Results for crystals of space group C2: effective electron mass and band gap

For this report I calculated the effective electron mass and band gap of 12 crystals of space group C2 with mBJ, using VASP, and the results are collected in the table. The crystal structures used here had already been relaxed with PBE.

| crystal | electron mass (mₑ) | band gap (eV) |
|---|---|---|
| Li4AlGa2InO8 | 0.555 | 4.823 |
| Hf2GeO6 | 1.305 | 7.054 |
| Si2SnS6 | 0.668 | 2.163 |
| Si2Te3S | 0.723 | 1.652 |
| B3BiO6 | 1.248 | 5.278 |
| Li2Al2TeSe3 | 0.395 | 3.621 |
| Al2Ag2TeSe3 | 0.203 | 2.057 |
| GePb2O6 | 0.324 | 1.225 |
| Zr2GeO6 | 1.853 | 6.032 |
| In2CdTe2Se2 | 0.190 | 1.497 |
| LuScSi2O7 | 5.385 | 5.960 |
| Al2Au2TeSe3 | 0.204 | 1.500 |

- I found the largest band gap for Hf2GeO6, at 7.054 eV, while the smallest belongs to GePb2O6, at 1.225 eV.
- Crystals with a larger effective electron mass mostly have a larger band gap as well, though this is a tendency and not a strict rule.
- For Si2Te3S and Li2Al2TeSe3, the relation is reversed. The effective electron mass of Si2Te3S is larger (0.723 mₑ against 0.395 mₑ), but its band gap is smaller (1.652 eV against 3.621 eV).
- The 6 crystals that contain oxygen have a mean band gap of 5.062 eV, while the others have a mean of 2.082 eV.